**Fermi velocity and density of states near the Fermi level of crystals of space group P-3m1 that contain nitrogen**

Listed below are the Fermi velocity and density of states near the Fermi level of 6 crystals of space group P-3m1 that contain nitrogen, as calculated with LAK in VASP. The geometries come from an earlier relaxation with PBE. Mean atomic masses are derived from the formulas and do not come from the calculations.

| crystal | mean Fermi velocity (×10⁵ m/s) | mean atomic mass (u) | DOS within 0.2 eV of the Fermi level (states/eV per atom) |
|---|---|---|---|
| WMoN2 | 7.50 | 77 | 0.429 |
| TaVN2 | 2.85 | 65 | 0.402 |
| TaAlN2 | 5.44 | 59 | 0.201 |
| TaWN2 | 5.91 | 98 | 0.411 |
| TaMoN2 | 6.05 | 76 | 0.405 |
| ZrMoN2 | 3.60 | 54 | 0.303 |

Of all entries, WMoN2 has the highest Fermi velocity (7.50 ×10⁵ m/s) and TaVN2 the lowest (2.85 ×10⁵ m/s). Crystals with a higher Fermi velocity mostly have a higher density of states near the Fermi level as well, though the rule does not hold for every pair. For TaAlN2 and TaVN2 the tendency is reversed: Fermi velocity 5.44 ×10⁵ m/s against 2.85 ×10⁵ m/s, density of states near the Fermi level 0.201 states/eV per atom against 0.402 states/eV per atom, so TaAlN2 has the higher Fermi velocity but the lower density of states near the Fermi level.